The values in the table are not measured but calculated: minimum direct gaps for 16 crystals of three elements, obtained with HSEsol in VASP. These calculations start from structures that had already been relaxed with rVV10. The mean atomic mass in the table is simply derived from the formula of each crystal.

| crystal | structure | mean atomic mass (u) | minimum direct gap (eV) |
|---|---|---|---|
| SnSb2Te4 | R-3m | 125 | 0.3 |
| Ge2As2Te5 | P-3m1 | 104 | 0.7 |
| W2Te3Se | P3m1 | 138 | 1.2 |
| WMo3Te8 | Pmm2 | 124 | 1.2 |
| W3MoTe8 | P-6m2 | 139 | 1.2 |
| WMoTe4 | Cm | 132 | 1.4 |
| W3MoSe8 | P-6m2 | 107 | 1.7 |
| WMoSe4 | P-6m2 | 99 | 1.7 |
| WMoS4 | P-6m2 | 68 | 2.0 |
| ZrSeS | P3m1 | 67 | 2.0 |
| PtSn3S8 | P-3m1 | 67 | 2.0 |
| HfSeS | P3m1 | 97 | 2.4 |
| H3CI | P2_1/c | 28 | 4.4 |
| GeSnF4 | P2_1 | 45 | 5.2 |
| H3CBr | P2_1/c | 19 | 5.6 |
| H3CCl | P2_1/c | 10 | 6.8 |

Looking down the minimum direct gap column, the largest value belongs to H3CCl (6.8 eV) and the smallest to SnSb2Te4 (0.3 eV). Here the minimum direct gap and the mean atomic mass tend to move in opposite directions. A case that runs against it is WMoTe4, whose minimum direct gap of 1.4 eV exceeds the 0.7 eV of Ge2As2Te5, while its mean atomic mass of 132 u is higher than the value for Ge2As2Te5, 104 u. Another exception is found when we compare W3MoTe8 with SnSb2Te4. The minimum direct gap of W3MoTe8 is larger, 1.2 eV against 0.3 eV, but its mean atomic mass is higher: 139 u for W3MoTe8 and 125 u for SnSb2Te4. When one element is replaced by the one below it in the periodic table, the minimum direct gap goes down each time (H3CCl 6.8 eV, H3CBr 5.6 eV, H3CI 4.4 eV).